In the following table you will find 16 crystals that contain zinc together with their band gap and density. All of these numbers were calculated with r2SCAN+SOC in the unnamed code.

| crystal | structure | band gap (eV) | density (g/cm³) |
|---|---|---|---|
| Zn4SeS3 | P3m1 | 2.1 | 4.45 |
| ZnO | P6_3/mmc | 1.5 | 5.97 |
| ZnSiAs2 | I-42d | 1.4 | 4.71 |
| Zn3HgTe4 | P-43m | 0.8 | 6.25 |
| Zn2TeSe | R3m | 0.8 | 5.46 |
| ZnSnN2 | Pna2_1 | 0.5 | 6.54 |
| MgZnTe2 | P-31m | 0.0 | 5.70 |
| ZnCu | CsCl type | 0.0 | 8.60 |
| TaZn2 | cubic Laves | 0.0 | 11.88 |
| ZnTe | NiAs type | 0.0 | 6.74 |
| TiZnAg2 | Heusler | 0.0 | 8.50 |
| MgZn5Te6 | P-31m | 0.0 | 6.38 |
| MgZn2 | cubic Laves | 0.0 | 5.35 |
| HfZn2 | cubic Laves | 0.0 | 10.65 |
| ZrZn4Bi2As2 | P4/mmm | 0.0 | 7.33 |
| TiZnPt2 | Heusler | 0.0 | 14.01 |

The highest density in the table belongs to TiZnPt2, at 14.01 g/cm³, and the lowest to Zn4SeS3, at 4.45 g/cm³. Crystals with a larger band gap mostly have a lower density. The tendency does not hold for ZnSnN2 and MgZn2. The band gap of ZnSnN2 is 0.5 eV and that of MgZn2 is 0.0 eV, but the density of ZnSnN2, 6.54 g/cm³, is higher than the 5.35 g/cm³ of MgZn2.